### Results for point defects in crystals that contain oxygen: change in volume per atom, maximum gap near the Fermi level and distance to the site's neighbours

For 16 point defects in crystals that contain oxygen, we calculated the change in volume per atom, maximum gap near the Fermi level and distance to the site's neighbours with AM05, using SIESTA. The results are collected in the following table.

| crystal | crystal structure | defect | change in volume (%) | max. gap near the Fermi level (eV) | mean distance to neighbours (Å) |
|---|---|---|---|---|---|
| Sr2TaAlO6 | Fm-3m | 16.7% S | 28.950 | 3.537 | 2.54 |
| SiGe3O8 | P2/m | 12.5% F | 7.971 | 0.247 | 2.24 |
| ZnBeO2 | I-42d | Bi-doped, cell of 32 atoms | 5.417 | 1.742 | 2.25 |
| Na3CuO2 | Ibam | Ca-doped, cell of 24 atoms | 3.969 | 1.050 | 2.30 |
| LiAg3O2 | Ibam | Zn-doped, cell of 24 atoms | 2.131 | 0.363 | 2.01 |
| ZnO | zinc blende | Pd-doped, cell of 32 atoms | 1.430 | 0.397 | 2.15 |
| ZnWO4 | P2/c | Hf-doped, cell of 24 atoms | 1.251 | 3.011 | 2.08 |
| BaSnO3 | cubic perovskite | La-doped, cell of 40 atoms | 1.037 | 0.275 | 2.83 |
| Ba3Nb2O8 | R-3m | Hf-doped, cell of 26 atoms | 0.998 | 4.360 | 1.93 |
| SiO2 | I-4m2 | 10% Bi | 0.815 | 4.265 | 2.14 |
| Li3CrO4 | Pmn2_1 | 12.5% F | 0.775 | 2.486 | 1.92 |
| SiGeO4 | Cmmm | 12.5% Ga, −2.25% biaxial strain in the (001) plane | 0.186 | 3.090 | 1.92 |
| HfO2 | P4_2/nmc | Ta-doped, −2% biaxial strain in the (001) plane, cell of 24 atoms | -0.527 | 3.959 | 2.00 |
| MgZn2CdO4 | Pmm2 | Ga-doped, −3% biaxial strain in the (100) plane, cell of 32 atoms | -0.633 | 0.929 | 1.89 |
| PtGeO3 | Cc | 25% Ga | -1.147 | 0.443 | 2.04 |
| Cu2O | Pn-3m | H-doped, cell of 24 atoms | -4.405 | 0.722 | 1.59 |

- Looking at the distance to the site's neighbours column, the values range from 1.59 Å for H-doped Cu2O up to 2.83 Å for La-doped BaSnO3.
- Crystals with a larger distance to the site's neighbours mostly have a larger change in volume per atom as well.
- An exception: La-doped BaSnO3 has a distance to the site's neighbours of 2.83 Å and SiGe3O8 with 12.5% F one of 2.24 Å, so the distance to the site's neighbours of La-doped BaSnO3 is larger. Even so, the change in volume per atom of La-doped BaSnO3 (1.037 %) is smaller than that of SiGe3O8 with 12.5% F (7.971 %).